The density, lattice parameter a and formation energy of crystals of space group P3m1

In the following table I have gathered the density, lattice parameter a and formation energy of 7 crystals of space group P3m1, which were obtained from revPBE+D3(BJ) calculations carried out in CP2K. It should be said that the mean atomic mass does not come from the calculations but simply from the formula of each crystal.

```
crystal      density (g/cm³)  a (Å)  formation energy (eV/atom)  mean atomic mass (u)
Si3Ge2PbC2             5.544  3.628                      0.5662                  57.6
In3SbPN                5.724  4.052                      0.1760                  85.2
Al3Sb3As4N2            5.003  3.548                      0.1499                  64.5
AuBiS2                 7.724  4.145                      0.0102                 117.5
Al3In3As4N2            5.034  3.842                     -0.0851                  62.8
Al2InAsP2              3.803  3.964                     -0.3338                  50.9
Zn2Hg2SeS3             6.387  3.971                     -0.4856                  88.4
```

- There is a tendency in the table for a larger lattice parameter a to go together with a higher density, even if not every crystal fits it.
- One exception can be seen when comparing Al2InAsP2 with Si3Ge2PbC2. Although Al2InAsP2 has the larger lattice parameter a (3.964 Å against 3.628 Å), its density of 3.803 g/cm³ is lower than that of Si3Ge2PbC2, which is 5.544 g/cm³.
- Of all the crystals in the table, AuBiS2 has the largest lattice parameter a at 4.145 Å, while Al3Sb3As4N2 has the smallest lattice parameter a at 3.548 Å.
- Al2InAsP2 and Zn2Hg2SeS3 have nearly the same lattice parameter a (3.964 Å and 3.971 Å), but their density differs clearly, being 3.803 g/cm³ for Al2InAsP2 and 6.387 g/cm³ for Zn2Hg2SeS3.